## Worked example: band gaps for crystals of space group P-4m2

The band gaps of 7 crystals of space group P-4m2 are given below. These values come from calculations with LDA in GPAW 26.7.0. The crystal structures were relaxed beforehand with PBE. Note on the mass column: it comes from the formula alone, not from the calculations.

| crystal | band gap (eV) | mean atomic mass (u) |
|---|---|---|
| Hg2TeS | 0.000 | 140 |
| GeSnPbC | 0.000 | 103 |
| Cd2TeS | 0.202 | 96 |
| MnHgTe2 | 0.503 | 128 |
| Zn2TeS | 0.690 | 73 |
| MgCdTe2 | 1.118 | 98 |
| ZrHfO4 | 4.146 | 56 |

Take Zn2TeS 0.690 eV, Cd2TeS 0.202 eV, Hg2TeS 0.000 eV. From one member to the next, a single element is replaced by the one below it in its group. Each step decreases the band gap. There is a general trend between the mean atomic mass and the band gap. It is not strict, but a higher mean atomic mass mostly means a smaller band gap. MnHgTe2 and GeSnPbC run against this tendency. Although MnHgTe2 has the higher mean atomic mass (128 u, compared with 103 u for GeSnPbC), its band gap of 0.503 eV is larger than the 0.000 eV of GeSnPbC.

We note that LDA usually underestimates band gaps compared with measurement.